# Crystals of two elements: mean nearest-neighbour distance and density

For 14 crystals of two elements, the mean nearest-neighbour distance and density were calculated with EAM using LAMMPS. The results are given in the table. The mean atomic mass in the table is determined by the composition alone and is not an output of the calculations.

\begin{tabular}{lrrrr}
\hline
crystal & structure & mean nearest-neighbour distance (Å) & density (g/cm³) & mean atomic mass (u) \\
\hline
AuPt3 & Cmmm & 2.7935 & 20.943 & 195.6 \\
Fe4Pt & I4/mmm & 2.4577 & 11.914 & 83.7 \\
PdPt3 & Cu3Au type & 2.7626 & 19.259 & 172.9 \\
Zr2Pd & I4/mmm & 2.9648 & 7.614 & 96.3 \\
CuW & CsCl type & 2.6313 & 14.645 & 123.7 \\
AlCu3 & P-6m2 & 2.5830 & 6.946 & 54.4 \\
FeNi2 & cubic Laves & 2.4273 & 8.411 & 57.7 \\
AgW4 & I4/m & 2.7587 & 16.953 & 168.6 \\
Ni3Pd & I4/mmm & 2.5707 & 9.756 & 70.6 \\
MgAg3 & P6\_3/mmc & 2.9120 & 7.897 & 87.0 \\
Ni2Pt & P-3m1 & 2.5017 & 14.367 & 104.2 \\
Co2Pd & C2/c & 2.5661 & 9.867 & 74.8 \\
FePd3 & C2/m & 2.6672 & 11.129 & 93.8 \\
FeNi & Pmm2 & 2.5000 & 8.419 & 57.3 \\
\hline
\end{tabular}

Crystals with a higher density tend to have a higher mean atomic mass, although not without exception. Although the density of Ni3Pd (9.756 g/cm³) is higher than that of Zr2Pd (7.614 g/cm³), the mean atomic mass of Ni3Pd (70.6 u) is lower than that of Zr2Pd (96.3 u). Zr2Pd is the less dense of the two although its atoms are heavier, because its volume per atom is larger (21.00 Å³ against 12.02 Å³ for Ni3Pd). Among the listed crystals, the density is highest for AuPt3 (20.943 g/cm³) and lowest for AlCu3 (6.946 g/cm³).